Calculated values of the formation energy and density are presented for 11 crystals that contain phosphorus. The calculations were carried out with VASP 6.6.1 at the PBE level. As is usual for PBE, the computed volumes are slightly too large and the densities correspondingly slightly too low.

| crystal | formation energy (eV/atom) | density (g/cm³) |
|---|---|---|
| Al4AsPSe3 (P-6m2) | −0.27 | 3.75 |
| Na3Bi2PS6 (P-3m1) | −0.59 | 4.34 |
| Ni2AsPS2 (P2_1) | −0.34 | 5.34 |
| Be3BiP (Pmm2) | 0.21 | 5.38 |
| ZnSnAsP (I2_12_12_1) | −0.19 | 4.87 |
| Ga5Bi3P2 (Imm2) | −0.09 | 6.20 |
| Ga2In3As2P3 (Cm) | −0.27 | 4.74 |
| BiPO5 (Cc) | −1.45 | 5.17 |
| In2SbP3 (P-6m2) | 0.14 | 5.58 |
| Ba2Pd4As3P (P4mm) | −0.76 | 7.09 |
| Zr2NiP (P2_1/m) | −1.02 | 6.72 |

Of the crystals considered, Ba2Pd4As3P has the highest density, at 7.09 g/cm³, whereas Al4AsPSe3 has the lowest, at 3.75 g/cm³. Comparison of the formation energy with the density reveals no consistent trend across these crystals.